## Crystals that contain caesium: elastic constant C13, elastic constant C11 and density

The numbers below are calculated, not measured: elastic constant C13, elastic constant C11 and density for 9 crystals that contain caesium, obtained with MACE-MPA-0 in MACE.

```
crystal,structure,C13 (GPa),C11 (GPa),density (g/cm³)
CsRbCl2,P-3m1,7,14,3.01
CsKI2,P-3m1,7,14,3.33
Cs2GaAgCl6,P-3m1,4,19,3.39
CsLiI2,P-3m1,7,20,3.94
Cs2LiInI6,P4/mmm,6,30,4.18
Cs2Zn3SN2,P6/mmm,-3,55,3.65
Cs2Zn3SeN2,P6/mmm,2,60,3.95
Cs2Zn3TeN2,P6/mmm,5,69,4.25
CsAsO2,P6_3/mmc,36,126,5.76
```

Elastic constant C11 and elastic constant C13 don't seem to be connected in any obvious way here.